# Computed mean nearest-neighbour distance and minimum direct gap for a set of crystals that contain carbon

The table contains 8 crystals that contain carbon. For each crystal it shows the mean nearest-neighbour distance and minimum direct gap, calculated with vdW-DF-cx in SIESTA.

```
crystal	structure	mean nearest-neighbour distance (Å)	minimum direct gap (eV)
GeC2O6	C2	1.44	4.40
Cu2CN2	I4/mmm	1.60	1.39
KCdHCO3	P-6m2	1.67	1.40
Ag2CO3	C2/m	1.70	0.28
SiC	wurtzite	1.90	3.88
SiC	zinc blende	1.90	4.49
K2PdC2	P-3m1	2.12	1.54
Lu2H2C	I-4m2	2.12	1.38
```

The mean nearest-neighbour distance does not follow the minimum direct gap in any clear way for these crystals.